### Crystals of four elements: bulk modulus and shear modulus

We calculated the bulk modulus and shear modulus of 15 crystals of four elements. The method was PET-OMAD-S, and the program was UPET 0.3.1. The mean atomic mass is not a calculated result. It follows directly from the chemical formula.

```
crystal,structure,bulk modulus (GPa),mean atomic mass (u),shear modulus (GPa)
Li2YSbTe4,P2/m,34,92,23.5
HfW2SnS8,C2/m,38,77,25.7
Li2NbSbSe6,R-3,41,70,18.1
SrZnSbF,P4/nmm,48,73,18.7
Mg3Zn3TeS5,P3m1,58,46,20.6
Ga6As4PN,Cm,75,64,41.7
Al2Ga2P3N,Cm,81,38,43.9
SrCaCu4Si4,Cmmm,88,49,59.8
Zr2Ge2SeS,P4mm,115,73,68.8
Si3SnPbC3,Pmm2,122,56,78.0
ZrHf3Al2C2,P3m1,125,88,88.4
Li2WSnO6,P4/m,144,41,81.8
Y6AlGaN8,C2/m,173,46,80.4
VWPC,R3m,228,69,80.2
TiTaW2Mo4,P4/mmm,238,123,80.5
```

Sorting by shear modulus roughly sorts the crystals by bulk modulus as well. Where the shear modulus is higher, the bulk modulus is usually higher. ZrHf3Al2C2 and VWPC run against this trend. ZrHf3Al2C2 has the higher shear modulus (88.4 GPa against 80.2 GPa). Yet its bulk modulus is lower, at 125 GPa against 228 GPa. Li2YSbTe4 and Li2NbSbSe6 likewise depart from the tendency. Of the two, Li2YSbTe4 has the higher shear modulus (23.5 GPa against 18.1 GPa). Its bulk modulus (34 GPa) is still lower than that of Li2NbSbSe6 (41 GPa). In shear modulus, Li2WSnO6 and VWPC are almost the same, with 81.8 GPa and 80.2 GPa. In bulk modulus, they differ markedly, with 144 GPa and 228 GPa. The shear modulus of ZrHf3Al2C2 is the highest in this set, at 88.4 GPa. At the other end, Li2NbSbSe6 has a shear modulus of 18.1 GPa.